# Films that contain tellurium: calculated band gap and electron affinity

Using VASP with HSE06, we computed the band gap and electron affinity of 16 films that contain tellurium, and the table reports the results. Prior to these calculations, the structures were relaxed with PBEsol.

| crystal | crystal structure | film | band gap (eV) | electron affinity (eV) |
|---|---|---|---|---|
| RhAsTe(001) | P2_13 | 15.4 Å | 0.606 | 4.605 |
| AlCuTe2(110) | I-42d | 6.4 Å | 0.751 | 4.908 |
| GeSnSb2Te5(010) | Cm | 12.2 Å | 0.946 | 3.878 |
| Sc2GeTe4(100) | I-4m2 | 14.6 Å | 1.084 | 3.920 |
| Ge4SnTe2S3(11-20) | R3m | 8.1 Å | 1.200 | 3.829 |
| Sb4Te3Se3(110) | P-1 | 7.0 Å | 1.210 | 4.088 |
| InTlTe2(101) | I4/mcm | 8.1 Å | 1.378 | 3.716 |
| Sb4Te3S3(010) | Cm | 8.2 Å | 1.431 | 3.945 |
| HgTe(11-20) | wurtzite | 6.9 Å | 1.795 | 3.773 |
| Mg3Te2S(11-20) | P-3m1 | 8.0 Å | 1.874 | 3.500 |
| MnCdTe2(11-20) | P3m1 | 6.8 Å | 2.084 | 3.452 |
| BaTe(110) | rock salt | 9.8 Å | 2.247 | 2.243 |
| LaTeF(100) | P4/nmm | 8.5 Å | 2.303 | 3.046 |
| ZnTe(110) | zinc blende | 12.9 Å | 2.629 | 3.023 |
| CaMgTe2(11-20) | P3m1 | 9.5 Å | 3.331 | 2.683 |
| Zn2TeS(11-20) | P3m1 | 4.0 Å | 3.912 | 2.548 |

Of all entries, AlCuTe2(110) shows the largest electron affinity and BaTe(110) the smallest, at 4.908 eV and 2.243 eV respectively. As a rule, though not without exceptions, the crystals with the larger band gaps show the smaller electron affinities. Compared with GeSnSb2Te5(010), Sb4Te3Se3(110) has a larger band gap (1.210 eV versus 0.946 eV) but an electron affinity that is larger (4.088 eV versus 3.878 eV), contrary to the general tendency.